## Computed density and mean nearest-neighbour distance of selected crystals that contain zirconium

This file covers 10 crystals that contain zirconium. Their density and mean nearest-neighbour distance are results of calculations with PET-OMat-S in UPET 0.3.1, not measured values. Mean atomic masses are derived from the formulas and do not depend on the calculations.

```
crystal,mean atomic mass (u),density (g/cm³),mean nearest-neighbour distance (Å)
ZrTaCN (P4/mmm),75,10.6,2.2590
ZrHfN2 (P2/m),74,10.4,2.2620
Zr2TaCo3 (Cm),90,9.4,2.4587
ZrHf3Si4 (Pmm2),92,8.6,2.7109
Zr2HfMoO8 (Pmm2),49,7.3,2.0984
Zr2HfSiO8 (I-4),43,6.6,1.8937
CaZrSi2Pb2 (Imm2),100,6.5,2.8391
Zr3Si2 (P4/mbm),66,5.8,2.6502
ZrTi7N4 (Amm2),40,5.2,2.0846
ZrTi3Si4 (Pmmm),43,4.6,2.6401
```

Within the table, the mean nearest-neighbour distance is largest for CaZrSi2Pb2, at 2.8391 Å, and smallest for Zr2HfSiO8, at 1.8937 Å. Across the table, the mean nearest-neighbour distance mostly rises with the mean atomic mass, though not in every case. The tendency does not hold for ZrTaCN and ZrTi3Si4. Although the mean atomic mass of ZrTaCN is higher (75 u compared with 43 u), its mean nearest-neighbour distance, 2.2590 Å, is smaller than that of ZrTi3Si4, 2.6401 Å. These calculations do not indicate which of the crystals can actually be made. Some of the entries exist only on paper.